## Density and volume per atom for a set of elemental crystals

Set out below are the density and volume per atom of 12 elemental crystals. Every value was calculated with the unnamed code, using PBE.

| crystal | structure | density (g/cm³) | volume per atom (Å³) |
|---|---|---|---|
| Pt | Cmcm | 19.8 | 16.3 |
| Lu | hcp | 10.0 | 29.2 |
| Nb | Pm-3n | 8.3 | 18.6 |
| Yb | I4/mmm | 8.1 | 35.6 |
| Zn | Cmcm | 7.1 | 15.2 |
| La | I4/mmm | 6.3 | 36.7 |
| Te | P6_222 | 4.6 | 45.8 |
| Ge | Cccm | 4.6 | 26.3 |
| Br | Pm-3m | 4.2 | 31.4 |
| P | fcc | 3.6 | 14.5 |
| P | Fmmm | 3.4 | 15.0 |
| Al | P6_422 | 2.0 | 22.7 |

Knowing the volume per atom of a crystal in this set would tell one little about its density. Density equals the mean atomic mass over the volume per atom. When these are expressed in u and Å³ respectively, multiplication by 1.6605 converts the result to g/cm³. The density is highest for Pt, with 19.8 g/cm³, and lowest for Al, with 2.0 g/cm³.